We calculate the formation energy and volume per atom of 15 crystals that contain nitrogen. We use PET-MAD-S 1.6+D3(BJ) and run the calculations in UPET. The table below shows the results.

```
crystal     structure  formation energy (eV/atom)  volume per atom (Å³)
GaN         NiAs type                      -0.129                   9.5
AlGa2In3N6         Cm                      -0.541                  13.1
Si3N4            P31c                      -1.360                  10.3
GaIn5N6         P-4m2                      -0.222                  14.7
Ge3N4           Fd-3m                      -0.153                   9.8
Al2Ga2As3N       Amm2                      -0.397                  19.1
SiBPN4             R3                      -1.010                  11.7
InAlN2           P3m1                      -0.809                  12.8
CaZnIN            R3m                      -0.832                  19.1
Hf3N4           I-43d                      -1.720                  15.3
Ga2InN3          P3m1                      -0.467                  12.6
Ge2SiN4        P2_1/m                      -0.609                  11.5
Si3N4          P6_3/m                      -1.362                  10.3
CsLaNF            R3m                      -2.123                  22.2
GeSn5N8            Pm                       0.118                  15.7
```

The formation energy ranges from -2.123 eV/atom for CsLaNF to 0.118 eV/atom for GeSn5N8. Compare the volume per atom with the formation energy. No clear trend links them in this set. The 3 crystals that contain germanium have a mean formation energy of -0.215 eV/atom. The others have a mean of -0.914 eV/atom.